**Table: lattice parameter a and maximum zone-centre phonon frequency without LO shift for crystals of space group P6_3/mmc that contain sulfur**

For 8 crystals of space group P6_3/mmc that contain sulfur we calculated the lattice parameter a and maximum zone-centre phonon frequency without LO shift with LDA in SIESTA 5.4.2, and the results are in the table below.

| crystal | a (Å) | max. phonon at Γ, no LO shift (cm⁻¹) |
|---|---|---|
| NaAuS | 4.2043 | 189.3 |
| InS | 3.8367 | 301.8 |
| GaS | 3.5500 | 372.3 |
| NaLiS2 | 4.2271 | 398.9 |
| TaS2 | 3.2683 | 402.9 |
| ScInS3 | 4.0771 | 424.2 |
| WS2 | 3.1309 | 443.2 |
| MoS2 | 3.1292 | 477.4 |

The lattice parameter a ranges from 3.1292 Å for MoS2 up to 4.2271 Å for NaLiS2. There is a rough trend that the lattice parameter a is smaller where the maximum zone-centre phonon frequency without LO shift is higher.

NaLiS2 and InS do not follow this. The maximum zone-centre phonon frequency without LO shift of NaLiS2 is higher (398.9 cm⁻¹ versus 301.8 cm⁻¹), but its lattice parameter a of 4.2271 Å is larger than the 3.8367 Å of InS. Compare NaLiS2 and TaS2. Their maximum zone-centre phonon frequencies without LO shift are close, 398.9 cm⁻¹ and 402.9 cm⁻¹, while their lattice parameters a are clearly apart, 4.2271 Å and 3.2683 Å.